### Calculated values: density of states near the Fermi level and distance to the site's neighbours of point defects in crystals that contain molybdenum

For 16 point defects in crystals that contain molybdenum, the table gives the density of states near the Fermi level and distance to the site's neighbours as calculated with LDA in CP2K 2026.2.

| crystal | crystal structure | defect | DOS within 0.4 eV of the Fermi level (states/eV per atom) | mean distance to neighbours (Å) |
|---|---|---|---|---|
| Mo3Sb7 | Im-3m | 7.14% Sn | 0.89 | 2.9324 |
| Mo5Ge3 | I4/mcm | 16.7% As | 0.67 | 2.6041 |
| ZrMo3Te8 | Pm | Bi-doped, cell of 24 atoms | 0.48 | 2.9021 |
| Mo4Te5Se3 | Pm | 25% In | 0.48 | 2.9274 |
| TiMoSe4 | P-6m2 | 6.25% As | 0.44 | 2.5197 |
| VMoS4 | P-6m2 | 25% As | 0.43 | 2.6197 |
| Mo2Te3Se | Pm | 16.7% Bi | 0.43 | 2.8350 |
| MoTe2 | P2_1/m | 12.5% Bi | 0.40 | 2.8199 |
| MoN | P6_3mc | 12.5% O | 0.37 | 2.2052 |
| MoP | WC type | 12.5% S | 0.36 | 2.4252 |
| TiMoS4 | P-6m2 | P-doped, cell of 24 atoms | 0.36 | 2.4148 |
| TiMo3Te5Se3 | P3m1 | As-doped, cell of 36 atoms | 0.35 | 2.5159 |
| MoTeSe | Pmn2_1 | 25% As | 0.34 | 2.5202 |
| TiMoSe2S2 | P3m1 | Cl-doped, cell of 24 atoms | 0.34 | 2.4693 |
| MoPI | P6_3mc | 12.5% Se | 0.25 | 2.5284 |
| VMoSe3S | P3m1 | 16.7% P, −1% biaxial strain in the (0001) plane | 0.24 | 2.2699 |

Mo3Sb7 with 7.14% Sn has the largest distance to the site's neighbours in the table (2.9324 Å), and MoN with 12.5% O has the smallest distance to the site's neighbours (2.2052 Å). The crystals with a larger distance to the site's neighbours mostly also have a higher density of states near the Fermi level. MoPI with 12.5% Se runs against this tendency: its distance to the site's neighbours is larger than that of MoN with 12.5% O (2.5284 Å vs. 2.2052 Å), but its density of states near the Fermi level is lower (0.25 states/eV per atom vs. 0.37 states/eV per atom).